The volume per atom, formation energy and band gap of crystals that contain sulfur

Calculations with r2SCAN+D3(BJ) in VASP gave the volume per atom, formation energy and band gap of 14 crystals that contain sulfur. The table below shows the results. The mean atomic mass depends only on the formula. The calculations do not affect it.

```
crystal      structure  volume per atom (Å³)  formation energy (eV/atom)  mean atomic mass (u)  band gap (eV)
ZrHf3S8           R-3m                  22.8                       -1.88                 73.60            1.2
Hf4Se3S5            Cm                  23.4                       -1.77                 92.60            1.1
Hf4Te3Se3S2       P3m1                  26.3                       -1.41                116.48            0.0
NbS2          P6_3/mmc                  19.1                       -1.27                 52.34            0.0
ZrMoS4              Cm                  19.7                       -1.23                 52.57            0.0
ZrHf2Te5S           Cm                  29.7                       -1.14                124.25            0.0
NaBiS2          P4/mmm                  22.4                       -0.88                 74.02            0.0
Ta2W2Se7S           Pm                  21.0                       -0.79                109.54            0.0
TiSn2Se3S3          R3                  23.7                       -0.75                 68.71            0.3
ReWS4            P-3m1                  17.8                       -0.68                 83.05            0.0
Ga4TeSeS2         P3m1                  24.3                       -0.63                 68.70            0.8
Sn3Se5S           P31m                  25.8                       -0.46                 87.01            1.0
Bi2S3             C2/m                  25.8                       -0.42                102.83            1.0
VS6N2               R3                  17.1                        0.06                 30.15            0.0
```

The smallest volume per atom is found for VS6N2, with 17.1 Å³. The largest is found for ZrHf2Te5S, with 29.7 Å³. The mean atomic mass and the volume per atom tend to rise together. A higher mean atomic mass usually goes with a larger volume per atom. Compare Ta2W2Se7S and Ga4TeSeS2. The mean atomic mass is 109.54 u for Ta2W2Se7S and 68.70 u for Ga4TeSeS2. The volume per atom is 21.0 Å³ for Ta2W2Se7S and 24.3 Å³ for Ga4TeSeS2. So Ta2W2Se7S has the higher mean atomic mass but the smaller volume per atom. The comparison of ReWS4 with TiSn2Se3S3 also runs against the tendency. The mean atomic mass of ReWS4 is 83.05 u, and that of TiSn2Se3S3 is 68.71 u. The volume per atom of ReWS4, however, is smaller, at 17.8 Å³ compared with 23.7 Å³. The table holds 3 crystals that contain tellurium. The mean volume per atom is 26.8 Å³ for these and 21.7 Å³ for the rest.